### Crystals of the CsCl type: volume per atom and formation energy

I ran AM05 calculations in SIESTA for 11 crystals of the CsCl type, and the table collects their volume per atom and formation energy. I took the mean atomic mass straight from the formula, not from the calculations.

```
crystal  mean atomic mass (u)  volume per atom (Å³)  formation energy (eV/atom)
AlRu                     64.0                  13.2                     -0.6150
LaHg                    169.8                  28.1                     -0.5346
TaMo                    138.4                  16.3                     -0.1881
TiZn                     56.6                  14.8                     -0.1857
LaZn                    102.1                  25.1                     -0.1823
NbMo                     94.4                  16.3                     -0.1241
LaMg                     81.6                  30.2                     -0.0995
YMg                      56.6                  26.8                     -0.0977
FePt                    125.5                  13.7                     -0.0115
InSn                    116.8                  26.4                      0.0113
AgRu                    104.5                  15.0                      0.8974
```

Volume per atom does not follow mean atomic mass in any obvious way in these data. For the crystals that contain lanthanum, 3 in all, the volume per atom averages 27.8 Å³. For the remaining ones it averages 17.8 Å³. Of all entries, LaMg has the largest volume per atom, at 30.2 Å³, and AlRu has the smallest, at 13.2 Å³.